GPAW 26.7.0 calculations at the LDA level gave the surface energy and mean nearest-neighbour distance of the 12 films with (110) faces listed here.

| crystal | crystal structure | film | surface energy (J/m²) | mean nearest-neighbour distance (Å) |
|---|---|---|---|---|
| Hf2Cu(110) | I4/mmm | 6.6 Å | 2.224 | 2.67 |
| TiMoSi4(110) | F222 | 8.0 Å | 2.685 | 2.46 |
| LuPtBi(110) | half-Heusler | 9.2 Å | 1.296 | 2.74 |
| AlAs(110) | zinc blende | 8.0 Å | 0.895 | 2.42 |
| NbMo(110) | I4_1/amd | 9.0 Å | 2.899 | 2.64 |
| GaP(110) | zinc blende | 7.7 Å | 0.973 | 2.33 |
| BaS(110) | rock salt | 8.9 Å | 0.773 | 2.99 |
| ZrO2(110) | I4_1/amd | 5.6 Å | 1.662 | 1.94 |
| AlRu(110) | CsCl type | 6.3 Å | 2.594 | 2.54 |
| NbNiSi(110) | half-Heusler | 7.9 Å | 2.159 | 2.35 |
| TiPtGe(110) | half-Heusler | 8.3 Å | 2.281 | 2.48 |
| BeSe(110) | zinc blende | 5.4 Å | 0.776 | 2.15 |

Across these entries, surface energy and mean nearest-neighbour distance vary without a clear connection. The highest surface energy belongs to NbMo(110), the lowest to BaS(110).